All 8 crystals of space group Pmmm in the table were calculated in GPAW with PBEsol, and the formation energy, degree of spin polarisation near the Fermi level, density of states near the Fermi level and net spin moment per atom given are the resulting values.

```
crystal,formation energy (eV/atom),degree of spin polarisation (%),DOS within 0.2 eV of the Fermi level (states/eV per atom),net moment per atom (μB)
Ni3Pd,0.043,78.56,1.63,0.567
CoPdPtRu,0.161,8.95,1.52,0.635
CoNiPdPt,-0.003,71.17,1.37,0.836
MnCoNiPd,0.025,4.67,1.28,1.344
FeCo2Pt,-0.023,50.06,1.00,1.567
Fe2CoCu,0.103,31.18,0.94,1.560
Fe2CoNi5,-0.073,52.32,0.65,1.282
NiGe3S4,-0.245,1.04,0.49,0.013
```

The formation energy is highest for CoPdPtRu and lowest for NiGe3S4, at 0.161 eV/atom and -0.245 eV/atom respectively. Broadly speaking, crystals whose formation energy is higher mostly have a higher density of states near the Fermi level too. This does not hold for Fe2CoCu and CoNiPdPt. The formation energy of Fe2CoCu is higher (0.103 eV/atom against -0.003 eV/atom), but its density of states near the Fermi level of 0.94 states/eV per atom is lower than the 1.37 states/eV per atom of CoNiPdPt. The mean formation energy is -0.051 eV/atom for the 5 crystals that contain nickel and 0.080 eV/atom for all the others.